Calculated density of states near the Fermi level and surface energy for films that contain vanadium

The following table gives density of states near the Fermi level and surface energy for 8 films that contain vanadium, as calculated by VASP at the r2SCAN level.

| crystal | crystal structure | film | DOS within 0.2 eV of the Fermi level (states/eV per atom) | surface energy (J/m²) |
|---|---|---|---|---|
| V3Cu2(001) | I4/mmm | 6.9 Å | 1.2 | 2.3 |
| VNi2(100) | Immm | 6.2 Å | 1.1 | 2.9 |
| VW3(010) | Cmmm | 11.1 Å | 0.7 | 3.4 |
| VMoN2(11-20) | P-6m2 | 5.6 Å | 0.7 | 2.8 |
| TiVCN(110) | P4/mmm | 8.3 Å | 0.6 | 1.4 |
| VC(001) | rock salt | 22.6 Å | 0.5 | 1.3 |
| VB2(10-11) | P6/mmm | 15.6 Å | 0.4 | 2.1 |
| Sr2VO4(001) | I4/mmm | 18.9 Å | 0.3 | 0.7 |

The highest density of states near the Fermi level in the table is that of V3Cu2(001) (1.2 states/eV per atom), the lowest that of Sr2VO4(001) (0.3 states/eV per atom). In most cases, the higher the surface energy, the higher the density of states near the Fermi level. VW3(010) and V3Cu2(001) do not follow this tendency. The surface energy of VW3(010) is higher (3.4 J/m² vs. 2.3 J/m²), yet its density of states near the Fermi level is lower than that of V3Cu2(001) (0.7 states/eV per atom vs. 1.2 states/eV per atom).